Crystals of two elements, volume per atom, density and formation energy

Below are the volume per atom, density and formation energy for 13 crystals of two elements. I computed every value with PET-OMAD-S in UPET 0.3.1.

| crystal | structure | volume per atom (Å³) | density (g/cm³) | formation energy (eV/atom) |
|---|---|---|---|---|
| WN | wurtzite | 11.493 | 14.29 | −0.25 |
| AlRu | NiAs type | 13.761 | 7.73 | −0.36 |
| Li7Ge2 | Cmmm | 14.751 | 2.42 | −0.34 |
| Al5Mo3 | P4/mmm | 14.963 | 5.86 | −0.13 |
| TaS | WC type | 15.008 | 11.78 | −0.86 |
| Al2Mo | Fmmm | 15.259 | 5.44 | −0.06 |
| TaMo5 | P2/m | 15.667 | 11.67 | −0.05 |
| TaAl5 | P6_322 | 15.843 | 5.52 | −0.18 |
| Au3Pd | I4/mmm | 16.250 | 17.81 | −0.08 |
| Al7Tl | R-3m | 18.167 | 4.49 | 0.12 |
| MgPb | C2/m | 25.343 | 7.58 | −0.08 |
| Cd3As2 | Pn-3m | 25.476 | 6.35 | 0.12 |
| In6As | R-3m | 32.741 | 5.53 | 0.15 |

Crystals with a higher formation energy mostly have a larger volume per atom as well, though not in every case. Compare WN and TaS. The formation energy of WN is higher (−0.25 eV/atom against −0.86 eV/atom), and still its volume per atom is smaller (11.493 Å³ against 15.008 Å³). Of all rows, In6As shows the largest volume per atom, at 32.741 Å³. The smallest volume per atom belongs to WN, at 11.493 Å³.